**Calculated bulk modulus, maximum zone-centre phonon frequency without LO shift, minimum optical phonon frequency and mean nearest-neighbour distance for crystals that contain nickel**

Listed below are 10 crystals that contain nickel together with their bulk modulus, maximum zone-centre phonon frequency without LO shift, minimum optical phonon frequency and mean nearest-neighbour distance, each obtained from an EAM calculation in LAMMPS.

<table>
<tr><th>crystal</th><th>bulk modulus (GPa)</th><th>max. phonon at Γ, no LO shift (cm⁻¹)</th><th>min. optical phonon at Γ (cm⁻¹)</th><th>mean nearest-neighbour distance (Å)</th></tr>
<tr><td>Ni3Pd5 (Cmm2)</td><td>170</td><td>242.6</td><td>78.16</td><td>2.621</td></tr>
<tr><td>Fe2CoNi2Pt3 (Cmmm)</td><td>196</td><td>259.9</td><td>63.57</td><td>2.545</td></tr>
<tr><td>NiCu6 (C2/m)</td><td>146</td><td>255.4</td><td>104.13</td><td>2.538</td></tr>
<tr><td>Fe4CoNi2Pt (P4/mmm)</td><td>156</td><td>294.5</td><td>106.03</td><td>2.513</td></tr>
<tr><td>Fe6Co2NiPt3 (Amm2)</td><td>168</td><td>277.3</td><td>43.51</td><td>2.511</td></tr>
<tr><td>Fe2CoNi (Cm)</td><td>144</td><td>294.6</td><td>111.60</td><td>2.510</td></tr>
<tr><td>Fe2Co3Ni3 (Pmmm)</td><td>161</td><td>310.8</td><td>146.66</td><td>2.507</td></tr>
<tr><td>Co6NiPd (Pmm2)</td><td>180</td><td>307.5</td><td>79.38</td><td>2.500</td></tr>
<tr><td>Ni5Pd (C2/m)</td><td>169</td><td>300.4</td><td>91.03</td><td>2.497</td></tr>
<tr><td>Ni4Pd (Immm)</td><td>155</td><td>284.6</td><td>93.97</td><td>2.486</td></tr>
</table>

As a rule, though not without exceptions, the crystals with a higher minimum optical phonon frequency are those with a lower bulk modulus. One departure from the trend involves Fe2Co3Ni3 and NiCu6. The minimum optical phonon frequency is 146.66 cm⁻¹ for Fe2Co3Ni3 and 104.13 cm⁻¹ for NiCu6, whereas the bulk modulus is 161 GPa and 146 GPa respectively, so the bulk modulus of Fe2Co3Ni3 is higher despite its higher minimum optical phonon frequency. Another exception is found in Co6NiPd and Fe6Co2NiPt3. Although Co6NiPd has the higher minimum optical phonon frequency, at 79.38 cm⁻¹ compared with 43.51 cm⁻¹, its bulk modulus is higher, being 180 GPa against 168 GPa for Fe6Co2NiPt3. At 196 GPa, the bulk modulus of Fe2CoNi2Pt3 exceeds that of every other entry, and at 144 GPa, the bulk modulus of Fe2CoNi is below all the rest. Some of the crystals considered exist only on paper, and calculations of this type give no indication of whether all of them can be made.